# Formation energy, density and volume per atom of crystals of space group Pm

Calculations with LDA, run in CP2K, provide the formation energy, density and volume per atom of the 15 crystals of space group Pm listed below. The mean atomic mass is obtained from the formula, not from the computational results.

```
crystal      formation energy (eV/atom)  density (g/cm³)  mean atomic mass (u)  volume per atom (Å³)
Co3Ni5Si3Ge                       -0.47             8.37                    52                 10.37
Ni3Si2Ge                          -0.37             7.37                    51                 11.45
ScAlGa2N4                         -1.30             4.80                    33                 11.57
SiGe5N8                           -0.64             5.14                    36                 11.60
Zr2CN                             -1.48             7.21                    52                 12.00
Ni4Hg3Si3                         -0.18            10.66                    92                 14.34
Si2GeSnPbC3                        0.62             6.70                    61                 15.20
NiCu4AgBi2                         0.17            11.04                   105                 15.77
Si6GeC                             0.21             3.08                    32                 17.04
AlGa3As2P2                        -0.42             4.44                    56                 20.96
Ga3InSb2As2                       -0.18             5.67                    90                 26.28
CdSnTeSe                          -0.32             6.90                   109                 26.32
ZnHg3TeSe2S                       -0.27             7.58                   123                 26.96
GaIn3Sb2AsP                       -0.15             5.60                    95                 28.32
Hg4Te2SeS                         -0.18             8.11                   146                 29.92
```

The volume per atom is largest for Hg4Te2SeS, with 29.92 Å³, and smallest for Co3Ni5Si3Ge, with 10.37 Å³. As a rule, those crystals whose mean atomic mass is higher also have a volume per atom that is larger.

Not every crystal fits. Co3Ni5Si3Ge has a higher mean atomic mass than Si6GeC (52 u against 32 u), but a smaller volume per atom (10.37 Å³ against 17.04 Å³). Those 3 crystals in the table that contain selenium average 27.73 Å³ in volume per atom, while the others average 16.24 Å³.